Below, 13 point defects in crystals that contain nickel are listed together with their outward shift of the neighbours and defect formation energy. All values were obtained from calculations with r2SCAN in the unnamed plane-wave code.

| crystal | crystal structure | defect | mean outward shift of neighbours (Å) | defect formation energy (eV) |
|---|---|---|---|---|
| NiAg2Sn | P4/nmm | Ag vacancy (13-fold site), cell of 31 atoms | 0.0 | 0.48 |
| Al3NiCu2 | P2/m | Al vacancy (next to 4 Cu and 4 Ni), cell of 23 atoms | 0.0 | 1.66 |
| Al3NiRu | I4mm | Ru vacancy, cell of 24 atoms | 0.0 | 2.35 |
| NiPtIr2Si4 | Pm | Ir-on-Pt antisite, cell of 32 atoms | 0.0 | -0.03 |
| Co3NiSi8 | Pmmm | Si vacancy (next to 3 Co, 1 Ni and 6 Si), cell of 23 atoms | 0.0 | 2.32 |
| NiRhAs | P4/nmm | Rh vacancy, cell of 23 atoms | 0.0 | 0.90 |
| NiRuSiGe | P2_1 | Si-on-Ru antisite, cell of 32 atoms | 0.0 | 3.63 |
| Nb2Al3Ni | P6_3/mmc | Al-on-Nb antisite, cell of 36 atoms | 0.0 | 1.56 |
| NiCuPd4Sn2 | Pmmm | Sn-on-Pd antisite (site 1 of 3), cell of 32 atoms | 0.0 | 1.64 |
| Ni3PdSi4 | Pm | Si-on-Ni antisite (site 3 of 3), cell of 32 atoms | 0.1 | 2.80 |
| Ti2Al2NiCu2Ir | P-4m2 | Al-on-Ir antisite, cell of 32 atoms | 0.1 | 1.88 |
| NiSb2 | Pnnm | Sb vacancy, cell of 23 atoms | 0.1 | 1.61 |
| NiSi2 | I4/mcm | Si vacancy, +0.8% biaxial strain in the (001) plane, cell of 23 atoms | 0.2 | -0.14 |

With 3.63 eV, the defect formation energy of the Si-on-Ru antisite in NiRuSiGe is the highest in the table. That of the Si vacancy in NiSi2, -0.14 eV, is the lowest. The defect formation energy and the outward shift of the neighbours vary largely independently of each other in the table. The Sn-on-Pd antisite in NiCuPd4Sn2 and the Sb vacancy in NiSb2 have nearly the same defect formation energy (1.64 eV and 1.61 eV), but clearly different values of outward shift of the neighbours (0.0 Å and 0.1 Å). Defect energies are stated for neutral defects, with atoms exchanged with the pure elements.